Mean nearest-neighbour distance and density of states near the Fermi level of crystals of space group Cmmm

Below are the mean nearest-neighbour distance and density of states near the Fermi level for 16 crystals of space group Cmmm. All values come from LDA calculations that I ran in CP2K.

| crystal | mean nearest-neighbour distance (Å) | DOS within 0.2 eV of the Fermi level (states/eV per atom) |
|---|---|---|
| La3Pb7 | 3.29 | 0.5 |
| Al3Ag | 2.81 | 0.3 |
| AlGe | 2.80 | 0.4 |
| Al4Sb3P | 2.77 | 0.5 |
| TiAl3 | 2.69 | 0.5 |
| Al3Cu | 2.69 | 0.3 |
| CaGe2 | 2.63 | 0.4 |
| TiMo | 2.60 | 1.1 |
| ZnAl | 2.59 | 0.4 |
| LaGa2Ni | 2.58 | 0.7 |
| FeCo | 2.39 | 0.9 |
| ZrTi3N4 | 2.11 | 0.4 |
| ZrTi2O | 2.11 | 0.6 |
| GaMoO4 | 1.93 | 0.2 |
| MoGeO4 | 1.88 | 0.4 |
| TiSiN2F2 | 1.88 | 0.4 |

TiMo and LaGa2Ni have nearly the same mean nearest-neighbour distance (2.60 Å and 2.58 Å) but clearly different densities of states near the Fermi level (1.1 states/eV per atom and 0.7 states/eV per atom). Comparing density of states near the Fermi level with mean nearest-neighbour distance across these crystals gives no recognisable trend.